A table of density and mean nearest-neighbour distance for crystals of space group P-43m that contain nitrogen

Listed in the table are the density and mean nearest-neighbour distance of 9 crystals of space group P-43m that contain nitrogen, computed with MACE-MPA-0+D3(BJ) using the MACE 0.3.16 code. The mean atomic mass was not obtained from the calculations but simply worked out from each formula.

| crystal | density (g/cm³) | mean atomic mass (u) | mean nearest-neighbour distance (Å) |
|---|---|---|---|
| In4PN3 | 6.3 | 66.5 | 2.23 |
| GaIn3N4 | 6.7 | 58.8 | 2.05 |
| B4As3N | 5.0 | 35.3 | 1.85 |
| Ga3BN4 | 5.9 | 34.5 | 1.74 |
| Al4AsN3 | 3.7 | 28.1 | 1.99 |
| B4AsN3 | 4.3 | 20.0 | 1.69 |
| GaB3N4 | 4.7 | 19.8 | 1.64 |
| B4P3N | 3.1 | 18.8 | 1.82 |
| B4PN3 | 3.2 | 14.5 | 1.67 |

Crystals with a larger mean nearest-neighbour distance tend to have a higher mean atomic mass as well, although the trend is not strict. One exception is worth pointing out: B4P3N has a larger mean nearest-neighbour distance than B4AsN3 (1.82 Å against 1.69 Å), but its mean atomic mass is lower, 18.8 u compared with 20.0 u. In4PN3 stands out with the largest mean nearest-neighbour distance in the table (2.23 Å), while the smallest mean nearest-neighbour distance belongs to GaB3N4 (1.64 Å).